## Results for arsenic-doped crystals: distance to the site's neighbours, substitution energy and change in volume per atom

For 16 arsenic-doped crystals, the table gives the distance to the site's neighbours, substitution energy and change in volume per atom as we calculate them with r2SCAN, using the unnamed code.

```
crystal     crystal structure                                                                 defect  mean distance to neighbours (Å)  substitution energy (eV)  change in volume (%)
ZnS                       R3m                                             As-doped, cell of 30 atoms                           2.3927                      2.79                 0.927
Ta3S5                      P1                                             As-doped, cell of 32 atoms                           2.5767                      2.21                 0.517
CdCu2SiS4              Pmn2_1                                             As-doped, cell of 32 atoms                           2.3967                      1.76                 1.156
Ga2Ag2TeS3                 C2                                             As-doped, cell of 32 atoms                           2.4754                      1.69                 0.655
CdGeP2                  I-42d                                             As-doped, cell of 32 atoms                           2.4155                      1.51                 0.944
Cu2GeTeS2                Imm2                                             As-doped, cell of 30 atoms                           2.3588                      1.22                 0.789
Cu2S                     Cmcm                                             As-doped, cell of 24 atoms                           2.3181                      1.17                 0.702
ZnHg2Te3                   Cm                                             As-doped, cell of 24 atoms                           2.5352                      0.96                −2.358
TaP                    I4_1md                                             As-doped, cell of 36 atoms                           2.5778                      0.86                 0.607
Sn3PbTe4                 Cmmm                                             As-doped, cell of 32 atoms                           2.9751                      0.80                −2.033
Ga2InP3                    Cm  As-doped, −3.6% biaxial strain in the (11-20) plane, cell of 24 atoms                           2.4702                      0.13                 0.545
Bi                       R-3m                                             As-doped, cell of 32 atoms                           3.2422                      0.13                −1.070
Th3YP8                     Pm                                             As-doped, cell of 24 atoms                           2.9783                      0.03                 0.643
HfTi3Si8                 C222                                             As-doped, cell of 36 atoms                           2.7223                     −0.12                 0.460
GaIn2Sb3                 Imm2                                             As-doped, cell of 30 atoms                           2.6139                     −0.14                −1.205
ThSiS                  I4/mmm                                             As-doped, cell of 30 atoms                           2.9750                     −0.99                 0.201
```

Crystals with a larger distance to the site's neighbours mostly have a smaller change in volume per atom. The tendency does not hold for As-doped Th3YP8 and As-doped ZnHg2Te3. Although As-doped Th3YP8 has the larger distance to the site's neighbours of the two, 2.9783 Å against 2.5352 Å, its change in volume per atom of 0.643 % is larger than the −2.358 % of As-doped ZnHg2Te3. Among the crystals that contain tellurium, 4 in all, the mean change in volume per atom is −0.737 %. For the rest it is 0.369 %. Of all entries, As-doped CdCu2SiS4 shows the largest change in volume per atom (1.156 %) and As-doped ZnHg2Te3 the smallest change in volume per atom (−2.358 %). The defects carry no charge, and the energies assume exchange of atoms with the pure elements.